The table covers 8 crystals of space group Pnnm. Their lattice parameter a and density were not measured but calculated, using r2SCAN+D3(BJ)+SOC as implemented in the unnamed plane-wave code. The mean atomic mass in the table was not a result of the calculations but followed from the formula.

```
crystal,a (Å),mean atomic mass (u),density (g/cm³)
PtSn2,6.11,144.2,10.487
W2C,4.67,126.6,17.078
Ta2C,4.89,124.6,15.200
PtGe2,5.74,113.4,10.842
Bi2SO2,3.91,96.4,8.993
PtSi2,5.60,83.8,8.849
Mo2C,4.68,68.0,9.205
Nb2C,4.92,65.9,7.917
```

The largest lattice parameter a in the table belonged to PtSn2 (6.11 Å), the smallest to Bi2SO2 (3.91 Å). Knowing the mean atomic mass of a crystal here gave no clear indication of its lattice parameter a.